### Calculated densities for crystals that contain palladium

The following 9 crystals that contain palladium were calculated with PBEsol in GPAW 26.7.0, and the table reports their densities. The mean atomic mass requires no calculation beyond the chemical formula of each crystal.

```
crystal     structure  mean atomic mass (u)  density (g/cm³)
AuPd3            Cmmm                 129.1             14.0
In2NiAuPd2       P3m1                 116.4             12.1
SrPdPt           Imma                 129.7             11.0
Pd6SiGe2        P-62m                  90.2             10.4
PdPt3As8          R-3                 107.6             10.0
FeCo2Pd        P2_1/m                  70.0              9.8
Fe4Co5Pd         Cmmm                  62.4              9.0
Pd4Si3Ge           Pm                  72.8              8.1
CsRbPdBr6       F-43m                  89.4              4.7
```

Among the crystals listed, AuPd3 has the highest density, at 14.0 g/cm³, while CsRbPdBr6 has the lowest, at 4.7 g/cm³. There is a general tendency for the mean atomic mass to increase along with the density, with some departures from it. FeCo2Pd and CsRbPdBr6 run counter to this tendency. FeCo2Pd has the higher density of the two, 9.8 g/cm³ against 4.7 g/cm³, but a lower mean atomic mass, 70.0 u against 89.4 u. Although the atoms of CsRbPdBr6 are heavier, CsRbPdBr6 is the less dense of the two because they take up more room, with a volume per atom of 31.70 Å³ against 11.90 Å³ for FeCo2Pd. Density is the mean atomic mass divided by the volume per atom, so the larger volume accounts for the difference.